## Films that contain oxygen: ionisation energy, mean nearest-neighbour distance and band gap

For this exercise, 14 films that contain oxygen were calculated with PBE in the unnamed plane-wave code, and the table gives their ionisation energy, mean nearest-neighbour distance and band gap.

| crystal | crystal structure | film | ionisation energy (eV) | mean nearest-neighbour distance (Å) | band gap (eV) |
|---|---|---|---|---|---|
| YTaO4(001) | P2_1 | 5.4 Å | 3.6 | 2.0341 | 2.4 |
| HfO2(010) | P2_1/c | 7.8 Å | 3.8 | 2.0202 | 1.9 |
| Y2O3(11-20) | P-3m1 | 5.5 Å | 3.8 | 2.1859 | 2.1 |
| In2CO(11-20) | R3m | 3.7 Å | 5.0 | 2.1138 | 0.4 |
| ScInCdO4(11-20) | R3m | 5.2 Å | 5.4 | 2.0571 | 1.3 |
| MgZn3CdHgO6(10-10) | – | 10 Å, Hg at the surface | 6.0 | 1.9726 | 1.2 |
| SrCaTi2O6(100) | – | 8 Å, O at the surface | 6.1 | 1.9965 | 2.4 |
| BAsO4(100) | I-4 | 4.6 Å | 6.4 | 1.4944 | 2.8 |
| SiO2(001) | – | 8 Å, Si at the surface | 6.8 | 1.7034 | 2.4 |
| WO3(11-20) | P6/mmm | 8.7 Å | 6.9 | 1.9216 | 0.7 |
| SrMoO4(001) | I4_1/a | 12.2 Å | 7.2 | 1.9153 | 3.6 |
| ZrHfO4(100) | P2_1 | 15.3 Å | 7.2 | 2.0604 | 3.5 |
| LiNbO3(10-11) | R-3 | 8.7 Å | 7.3 | 1.8893 | 3.7 |
| CO2(001) | P4_12_12 | 9.9 Å | 9.2 | 1.3385 | 5.6 |

As a rule, the band gap and the ionisation energy rise together here, although the rule need not hold for every pair. A case that runs against it is YTaO4(001), whose band gap of 2.4 eV exceeds the 0.7 eV of WO3(11-20), while its ionisation energy of 3.6 eV is lower than the value for WO3(11-20), 6.9 eV. Looking down the band gap column, the largest value belongs to CO2(001) (5.6 eV) and the smallest to In2CO(11-20) (0.4 eV).